# Computed band gap, volume per atom and density for a set of crystals that contain lutetium

Listed below are the band gap, volume per atom and density of 10 crystals that contain lutetium, each of them calculated at the LDA level with VASP 6.6.1. These results say nothing about whether each crystal can be made in practice, and some of the structures considered are purely hypothetical.

| crystal | structure | band gap (eV) | volume per atom (Å³) | density (g/cm³) |
|---|---|---|---|---|
| LuScAl2O6 | I-42m | 2.947 | 9.3 | 6.595 |
| LaLuMgO4 | I4mm | 2.756 | 12.0 | 7.923 |
| Lu2GaP3 | P-6m2 | 0.000 | 19.1 | 7.424 |
| LuPtBi | half-Heusler | 0.000 | 23.2 | 13.805 |
| LuAl3 | Cu3Au type | 0.000 | 17.4 | 6.117 |
| LuCu4Pt | F-43m | 0.000 | 13.2 | 13.085 |
| Lu2YAlN | P4/mmm | 0.000 | 19.3 | 8.240 |
| LuN | rock salt | 0.000 | 12.7 | 12.384 |
| Lu2Au2GeSn | P3m1 | 0.000 | 20.3 | 12.770 |
| LuMg3 | Cu3Au type | 0.000 | 23.0 | 4.475 |

Within this set, LuPtBi has the largest volume per atom, at 23.2 Å³, whereas LuScAl2O6 has the smallest volume per atom, at 9.3 Å³. Broadly speaking, the band gap falls as the volume per atom rises in this set, so that crystals with a larger volume per atom mostly show a smaller band gap.